**Computed band gaps of crystals of space group Pm-3m that contain calcium**

This page collects 8 crystals of space group Pm-3m that contain calcium together with their band gaps, which we calculated with PBEsol using the unnamed code. The mean atomic mass is not a result of the calculations but follows directly from the chemical formula.

| crystal | mean atomic mass (u) | band gap (eV) |
|---|---|---|
| Ca | 40 | 0.0 |
| KCaF3 | 27 | 6.3 |
| Ca3PbO | 69 | 0.0 |
| Ca3GeO | 42 | 0.0 |
| Ca3PN | 33 | 0.7 |
| Ca3SbN | 51 | 0.3 |
| Ca3P2 | 36 | 0.4 |
| CsCaH3 | 35 | 2.9 |

Sorting the table by band gap shows the mean atomic mass mostly falling, so crystals with a larger band gap usually have a lower mean atomic mass. Ca3SbN and Ca break the pattern: Ca3SbN has the larger band gap of the two (0.3 eV versus 0.0 eV), and still its mean atomic mass (51 u) is higher than that of Ca (40 u).

As is common for PBEsol, the calculated band gaps are usually below the measured ones.